Calculated work function, mean nearest-neighbour distance and density of states near the Fermi level of films that contain aluminium

I ran PBEsol calculations in Quantum ESPRESSO for 12 films that contain aluminium, and the table gives the resulting work function, mean nearest-neighbour distance and density of states near the Fermi level.

\begin{tabular}{lrrrrr}
\hline
crystal & crystal structure & film & work function (eV) & mean nearest-neighbour distance (Å) & DOS within 0.2 eV of the Fermi level (states/eV per atom) \\
\hline
AlNi(101) & CsCl type & 12.2 Å & 4.858 & 2.45 & 0.45 \\
MgSc5Al3(10-10) & – & 13 Å, Mg at the surface & 4.125 & 2.85 & 1.05 \\
AlIn2Pd3(110) & – & 14 Å, Al at the surface & 4.838 & 2.70 & 0.39 \\
Sc5ZrAl3(10-10) & – & 13 Å, Zr at the surface & 3.908 & 2.84 & 1.29 \\
ZrAl3(100) & I4/mmm & 8.0 Å & 4.311 & 2.81 & 0.52 \\
Al4In2Cu3(110) & – & 12 Å, In at the surface & 4.314 & 2.48 & 0.34 \\
Sr2AlPd2(100) & Fdd2 & 7.7 Å & 3.020 & 2.71 & 0.71 \\
Al2In3N5(110) & – & 8 Å, Al at the surface & 5.066 & 2.11 & 0.24 \\
AlGa2Cu2Si(110) & – & 8 Å, Si at the surface & 4.744 & 2.46 & 0.41 \\
AlCoPt(100) & I4mm & 4.1 Å & 4.553 & 2.42 & 0.95 \\
Al2Cu(110) & antifluorite & 6.1 Å & 4.549 & 2.47 & 0.44 \\
Al2In(0001) & – & 8 Å, Al at the surface & 4.445 & 3.04 & 0.47 \\
\hline
\end{tabular}

Sr2AlPd2(100) shows the smallest work function (3.020 eV), and Al2In3N5(110) the largest (5.066 eV). As a rule, though not without exceptions, a larger mean nearest-neighbour distance goes together with a smaller work function in this table.

One departure from the trend: Al2In(0001) has a larger mean nearest-neighbour distance than Sr2AlPd2(100) (3.04 Å versus 2.71 Å), while its work function is larger (4.445 eV versus 3.020 eV). A comparison of AlIn2Pd3(110) with AlCoPt(100) also runs against the trend. With 2.70 Å against 2.42 Å, AlIn2Pd3(110) has the larger mean nearest-neighbour distance, but its work function of 4.838 eV is larger than that of AlCoPt(100), which is 4.553 eV. Although the mean nearest-neighbour distance is almost identical for AlIn2Pd3(110) (2.70 Å) and Sr2AlPd2(100) (2.71 Å), the work function differs markedly: 4.838 eV against 3.020 eV.